Each row is one of 12 crystals that contain cobalt, with its maximum zone-centre phonon frequency without LO shift, formation energy and density of states near the Fermi level as calculated with PBE in Quantum ESPRESSO.

| crystal | structure | max. phonon at Γ, no LO shift (cm⁻¹) | formation energy (eV/atom) | DOS within 0.2 eV of the Fermi level (states/eV per atom) |
|---|---|---|---|---|
| FeCo2Pt | Heusler | 194.87 | 0.0092 | 1.43 |
| CoPt | P4/mmm | 209.22 | −0.0922 | 1.15 |
| CoNi2Cu | P4mm | 280.88 | 0.0519 | 1.09 |
| Co2Au | I4/mmm | 249.91 | 0.1590 | 0.86 |
| CoCu | P4/nmm | 268.21 | 0.0970 | 0.86 |
| CoIrSi2 | P4/mmm | 432.27 | −0.3343 | 0.78 |
| CoAg | P4/nmm | 258.41 | 0.2278 | 0.76 |
| TiCoSi | P-62m | 435.00 | −0.7879 | 0.75 |
| Fe2CoPd | P4/mmm | 255.50 | −0.0411 | 0.67 |
| CoPdSeO | R3m | 559.93 | −0.3170 | 0.67 |
| Al2CoRu | P4/mmm | 373.11 | −0.5952 | 0.55 |
| AlFe2Co3 | P4/mmm | 349.21 | −0.2249 | 0.40 |

Most of the time, the crystal with the higher formation energy is the one with the lower maximum zone-centre phonon frequency without LO shift. Not every pair fits. With 0.0970 eV/atom, CoCu has a higher formation energy than CoPt (−0.0922 eV/atom), and still its maximum zone-centre phonon frequency without LO shift of 268.21 cm⁻¹ is higher than that of CoPt, 209.22 cm⁻¹. Nothing in the table has a maximum zone-centre phonon frequency without LO shift above that of CoPdSeO, 559.93 cm⁻¹, or below that of FeCo2Pt, 194.87 cm⁻¹.